The following 11 crystals that contain indium were calculated with r2SCAN in VASP, and the table reports their band gaps. All calculations start from structures relaxed with LDA. Of the quantities listed, the mean atomic mass is the one determined by the formula and not by the calculations.

\begin{tabular}{lrr}
\hline
crystal & band gap (eV) & mean atomic mass (u) \\
\hline
Ga3In2AuBi6 (P3m1) & 0.0 & 157 \\
In2CuAgPt4 (P4/mmm) & 0.0 & 148 \\
Ga3In2AuSb6 (P3m1) & 0.0 & 114 \\
InTlCo4 (P-6m2) & 0.0 & 92 \\
Ga3In2AuAs6 (P3m1) & 0.0 & 90 \\
Ga2In2As3P (R3m) & 0.3 & 78 \\
AlInSe3 (P6\_3/mmc) & 0.5 & 76 \\
YScIn2N4 (P2/m) & 2.4 & 52 \\
GaIn3O6 (R3) & 2.2 & 51 \\
Ga4InN5 (R3m) & 1.1 & 46 \\
Al2InN3 (P3m1) & 1.7 & 35 \\
\hline
\end{tabular}

Averaged over the 3 crystals that contain nitrogen, the band gap is 1.7 eV. The remaining crystals average 0.4 eV. A larger band gap usually goes with a lower mean atomic mass in this table. The trend does not hold for YScIn2N4 and Ga4InN5. Although the band gap of YScIn2N4 is larger (2.4 eV compared with 1.1 eV), its mean atomic mass of 52 u is higher than the 46 u of Ga4InN5.